Listed: density of states near the Fermi level, Young's modulus and elastic constant C12 of 7 crystals of two elements. All values were calculated with PBEsol in CP2K.

| crystal | DOS within 0.2 eV of the Fermi level (states/eV per atom) | Young's modulus (GPa) | C12 (GPa) |
|---|---|---|---|
| Rh2Sb (antifluorite) | 0.43 | 136.30 | 136.72 |
| NiSi2 (fluorite) | 0.29 | 146.69 | 133.77 |
| Rh2As (antifluorite) | 0.35 | 214.58 | 132.35 |
| Cd3Mo (Cu3Au type) | 0.54 | 133.36 | 98.47 |
| Si5C (P3m1) | 0.13 | 147.93 | 50.93 |
| TiAs (rock salt) | 0.75 | 170.05 | 35.98 |
| SiPb3 (P3m1) | 0.38 | 22.43 | 25.47 |

No tendency linking the density of states near the Fermi level to the elastic constant C12 can be made out from these values. Split by whether they contain silicon, the crystals give mean densities of states near the Fermi level of 0.27 states/eV per atom (3 crystals) and 0.52 states/eV per atom (the rest).